**Table of Poisson's ratio, maximum zone-centre phonon frequency without LO shift and formation energy, crystals of space group Imm2**

Below, 11 crystals of space group Imm2 with their Poisson's ratio, maximum zone-centre phonon frequency without LO shift and formation energy, each value calculated at the PBEsol level in the unnamed plane-wave code.

| crystal | Poisson's ratio | max. phonon at Γ, no LO shift (cm⁻¹) | formation energy (eV/atom) |
|---|---|---|---|
| Si5Ge7Sn2 | 0.230 | 389.3 | 0.0493 |
| Si2Ge3Sn | 0.225 | 397.0 | 0.0428 |
| GaIn2As3 | 0.279 | 247.7 | -0.2256 |
| AlGa2AsN2 | 0.269 | 638.1 | -0.4425 |
| Cd2HgSeS2 | 0.371 | 280.2 | -0.4784 |
| ZnCdHgS3 | 0.357 | 296.4 | -0.5412 |
| Al5AsP4 | 0.275 | 442.6 | -0.5476 |
| Zn4CdTeSe4 | 0.322 | 226.5 | -0.5783 |
| HfTaNbC3 | 0.208 | 648.7 | -0.7950 |
| ScGa2N3 | 0.335 | 635.2 | -0.8979 |
| TaVN2 | 0.212 | 674.6 | -1.3286 |

Sorting by maximum zone-centre phonon frequency without LO shift roughly reverses the order by Poisson's ratio, with a higher maximum zone-centre phonon frequency without LO shift usually meaning a lower Poisson's ratio. ScGa2N3 goes against this: its maximum zone-centre phonon frequency without LO shift is higher than that of Si5Ge7Sn2 (635.2 cm⁻¹ against 389.3 cm⁻¹), yet its Poisson's ratio is higher (0.335 against 0.230).